# Effective electron mass and band gap for crystals that contain tantalum

This table gives the effective electron mass and band gap of 9 crystals that contain tantalum. Every value was computed with RPBE using GPAW 26.7.0. Structures used here were relaxed beforehand with PBEsol.

```
crystal     structure  electron mass (mₑ)  band gap (eV)
KCaZrTaO6       F-43m                0.48           2.83
TaNbAl2O8          Cm                1.48           3.69
MgTa2O6       P-42_1m                1.32           3.28
TaSbO5           Amm2                0.48           1.38
Sr2TaGaO6       Fm-3m                1.10           4.06
Sc2TaNbO8          Cm                1.08           3.41
Ba2ScTaO6        Pmm2                0.49           1.26
ScTaNbAlO8         Cm                1.22           3.44
MgTa2O6          Cmmm                0.96           2.63
```

In general, a larger effective electron mass goes with a larger band gap in this table. Consider MgTa2O6 (P-42_1m) and Sr2TaGaO6. Although the effective electron mass of MgTa2O6 (P-42_1m) is larger (1.32 mₑ against 1.10 mₑ), its band gap is smaller: 3.28 eV against 4.06 eV. Of the entries, 3 contain niobium. Their mean effective electron mass is 1.26 mₑ, against 0.81 mₑ for the remainder.